**Results for films with (010) faces: mean nearest-neighbour distance and surface energy**

For 13 films with (010) faces, the table gives the mean nearest-neighbour distance and surface energy as we calculate them with MACE-MPA-0, using MACE 0.3.16.

| crystal | crystal structure | film | mean nearest-neighbour distance (Å) | surface energy (J/m²) |
|---|---|---|---|---|
| TiSi(010) | Cmmm | 8.3 Å | 2.6062 | 1.2 |
| AlIn2As3(010) | Cc | 12.8 Å | 2.5312 | 0.5 |
| HfSnS4(010) | Pc | 18.9 Å | 2.5220 | 0.3 |
| NiCu5(010) | C2/m | 7.2 Å | 2.4999 | 1.6 |
| AlGa4SbAs4(010) | Cm | 4.1 Å | 2.4642 | 0.5 |
| Al3InAs4(010) | Cm | 4.1 Å | 2.4584 | 0.5 |
| TiCoMo(010) | Ima2 | 8.8 Å | 2.4428 | 2.6 |
| ZrNiSi2(010) | Pmn2_1 | 5.7 Å | 2.4265 | 1.9 |
| Zr2VCN2(010) | Imm2 | 9.0 Å | 2.1493 | 1.5 |
| MgZn4CdO6(010) | Cm | 10.0 Å | 1.9751 | 0.8 |
| LiTaO3(010) | Cmcm | 7.5 Å | 1.8860 | 2.7 |
| MnFeB2(010) | Pmc2_1 | 4.0 Å | 1.8760 | 2.6 |
| Si2GeN4(010) | P2_1/m | 7.5 Å | 1.7080 | 2.3 |

The mean nearest-neighbour distance ranges from 1.7080 Å for Si2GeN4(010) to 2.6062 Å for TiSi(010). In most cases, a higher surface energy goes with a smaller mean nearest-neighbour distance. TiSi(010) and AlGa4SbAs4(010) go against this tendency. The surface energy of TiSi(010) is higher (1.2 J/m² against 0.5 J/m²), yet its mean nearest-neighbour distance is larger (2.6062 Å against 2.4642 Å).